The table lists 6 films that contain silicon. For each, it gives the surface energy and mean nearest-neighbour distance. All values were calculated with SevenNet-l3i5 in SevenNet 0.13.0.

| crystal | crystal structure | film | surface energy (J/m²) | mean nearest-neighbour distance (Å) |
|---|---|---|---|---|
| CePt2Si2(100) | P4/nmm | 6.3 Å | 1.215 | 2.565 |
| CoNiSi2(010) | Pmc2_1 | 17.2 Å | 2.659 | 2.263 |
| TiSi2(001) | Fddd | 6.4 Å | 1.635 | 2.559 |
| TiSiN2(11-20) | R-3m | 5.6 Å | 2.002 | 1.883 |
| CaLi2Si(110) | P4/mmm | 5.0 Å | 0.336 | 2.701 |
| TiSi(001) | Pnma | 9.9 Å | 2.356 | 2.472 |

A larger mean nearest-neighbour distance mostly goes with a lower surface energy. The link is not strict. CoNiSi2(010) and TiSiN2(11-20) break this trend. CoNiSi2(010) has the larger mean nearest-neighbour distance of the two, 2.263 Å against 1.883 Å. Yet its surface energy is higher: 2.659 J/m² against 2.002 J/m². CaLi2Si(110) has the largest mean nearest-neighbour distance in the table, at 2.701 Å. TiSiN2(11-20) has the smallest, at 1.883 Å.